Crystals that contain sodium: effective electron mass and minimum direct gap

Calculated values of effective electron mass and minimum direct gap are given for 12 crystals that contain sodium. The calculations used PBEsol+D3(BJ) in GPAW. Before the calculations, the structures were relaxed using PBEsol. Mean atomic masses are taken from the formulae, not from the calculations.

```
crystal             electron mass (mₑ)  minimum direct gap (eV)  mean atomic mass (u)
NaN3 (C2/m)                       1.08                      4.3                 16.25
NaNO3 (R-3c)                      2.41                      3.3                 17.00
NaHS (Pmc2_1)                     0.42                      3.0                 18.69
NaClO3 (P2_1/m)                   2.49                      5.1                 21.29
NaLiS2 (P6_3/mmc)                 0.85                      1.4                 23.51
NaLaMg4P4 (P2/m)                  0.42                      0.9                 38.30
Na6AsPSe4S4 (P1)                  0.50                      1.0                 43.00
NaLiSe2 (P6_3/mmc)                0.28                      0.5                 46.97
Na4HgP2 (R-3m)                    0.22                      1.1                 50.64
NaLaMg4As4 (P2/m)                 0.37                      0.8                 55.88
NaLaMg4Sb4 (P2/m)                 0.31                      0.5                 74.62
NaLaMg4Bi4 (P2/m)                 0.20                      0.5                109.50
```

On the whole, the effective electron mass falls as the mean atomic mass rises. Compare NaClO3 with NaN3: the mean atomic mass is 21.29 u against 16.25 u, so higher for NaClO3, while the effective electron mass of NaClO3 is larger, 2.49 mₑ against 1.08 mₑ.